For 9 crystals that contain silver, the table reports the density and mean nearest-neighbour distance, computed at the MACE-MPA-0 level in MACE 0.3.16. The mean atomic mass is determined by the formula and is therefore independent of the method used.

| crystal | structure | density (g/cm³) | mean atomic mass (u) | mean nearest-neighbour distance (Å) |
|---|---|---|---|---|
| Co2AgPd | P2/m | 9.8 | 83.0 | 2.702 |
| AlAg6Bi | Pmm2 | 9.5 | 110.4 | 2.889 |
| In2NiAgPd | P3m1 | 8.9 | 100.5 | 2.689 |
| AlCoAg2 | Heusler | 8.2 | 75.4 | 2.703 |
| AlCu2Ag | F-43m | 7.7 | 65.5 | 2.638 |
| Ag2SnPbO4 | P-6m2 | 7.2 | 75.7 | 2.218 |
| LiFeAgTe2 | C2/m | 5.3 | 85.2 | 2.747 |
| AgGaS2 | P3m1 | 5.1 | 60.4 | 2.468 |
| AgGaS2 | R3m | 5.1 | 60.4 | 2.464 |

Across the table, the density mostly rises with the mean atomic mass, though not in every case. One case that departs from this is LiFeAgTe2, whose mean atomic mass of 85.2 u exceeds the 75.4 u of AlCoAg2, while its density of 5.3 g/cm³ is lower than the 8.2 g/cm³ of AlCoAg2. Compared with AlCoAg2, LiFeAgTe2 has heavier atoms, yet a lower density. The explanation is its volume per atom of 26.49 Å³, which exceeds the 15.21 Å³ of AlCoAg2. These calculations do not indicate which of the crystals can actually be made. Some of the entries exist only on paper.